Crystals that contain vanadium: calculated electron mean free path at 300 K, c-axis Drude plasma energy and c-axis product of resistivity and mean free path

Using the unnamed code at the r2SCAN level, I obtained the electron mean free path at 300 K, c-axis Drude plasma energy and c-axis product of resistivity and mean free path for 18 crystals that contain vanadium, as tabulated below.

```
crystal  structure  electron mean free path at 300 K (nm)  c-axis Drude plasma energy (eV)  c-axis product of resistivity and mean free path (×10⁻¹⁶ Ω m²)
NbVN2        P-6m2                                     12                            3.064                                                          19.129
Ta2VN3       P-62m                                     16                            2.941                                                          29.061
TiVCN          R3m                                      2                            4.036                                                          14.688
ZrVC2         R-3m                                      2                            5.124                                                           8.844
TiVMoC2        R3m                                      7                            4.286                                                          13.284
TaNbVN3        P-6                                     16                            2.553                                                          35.714
V2GaC          R3m                                      7                            2.142                                                          35.898
Ti2VC3       P-3m1                                      4                            4.255                                                          11.716
V2W         I4/mmm                                      4                            6.150                                                           6.595
Ta2V2CN       P3m1                                      6                            4.593                                                          12.103
V2GaC         R-3m                                      5                            4.154                                                          11.818
TaVC2        P-3m1                                      4                            5.176                                                           7.599
V3Cu2       I4/mmm                                      3                            2.903                                                          18.329
VP       NiAs type                                      5                            3.489                                                          12.665
VMoSiC        P3m1                                      2                            3.461                                                          14.038
V3Mo2         R-3m                                      6                            5.655                                                           8.735
HfV2C3       P-3m1                                      3                            3.529                                                          17.940
Ta2V        I4/mmm                                      2                            6.054                                                           6.714
```

I find the largest c-axis product of resistivity and mean free path for V2GaC (R3m) and the smallest for V2W, at 35.898 ×10⁻¹⁶ Ω m² and 6.595 ×10⁻¹⁶ Ω m² respectively. I observe a tendency for the c-axis product of resistivity and mean free path to decrease as the c-axis Drude plasma energy increases, with some exceptions. An exception: TiVCN has a higher c-axis Drude plasma energy than VP (4.036 eV against 3.489 eV), yet its c-axis product of resistivity and mean free path of 14.688 ×10⁻¹⁶ Ω m² is larger than the 12.665 ×10⁻¹⁶ Ω m² of VP.